# Density, minimum direct gap and formation energy of crystals of space group P4_12_12

Below you will find 9 crystals of space group P4_12_12, together with their density, minimum direct gap and formation energy. These numbers were calculated using VASP and PBEsol. Only the mean atomic mass column was not calculated in this way: it is taken from the formula.

| crystal | density (g/cm³) | minimum direct gap (eV) | formation energy (eV/atom) | mean atomic mass (u) |
|---|---|---|---|---|
| GeS2 | 3.293 | 2.2 | -0.283 | 45.58 |
| TeO2 | 6.125 | 2.9 | -1.119 | 53.20 |
| NaAlO2 | 2.703 | 3.6 | -2.631 | 20.49 |
| LiGaO2 | 4.022 | 3.3 | -2.087 | 27.17 |
| LiScO2 | 2.723 | 4.3 | -2.924 | 20.97 |
| CO2 | 3.219 | 6.7 | -0.980 | 14.67 |
| PbF2 | 7.671 | 4.2 | -2.305 | 81.73 |
| SnF2 | 4.990 | 3.7 | -2.257 | 52.24 |
| ZnP2 | 3.644 | 1.5 | -0.241 | 42.44 |

- The density and the mean atomic mass tend to rise together in this table, although not without exception.
- Not every pair follows this. The mean atomic mass of LiGaO2 (27.17 u) is lower than that of GeS2 (45.58 u), even though LiGaO2 has a higher density, 4.022 g/cm³ against 3.293 g/cm³.
- GeS2 is the less dense of the two even though its atoms are heavier. The reason is that they take up more room: a volume per atom of 22.98 Å³ against 11.21 Å³ for LiGaO2. Since density is mean atomic mass over volume per atom, the extra room outweighs the extra mass.
- The density ranges from 2.703 g/cm³ for NaAlO2 up to 7.671 g/cm³ for PbF2.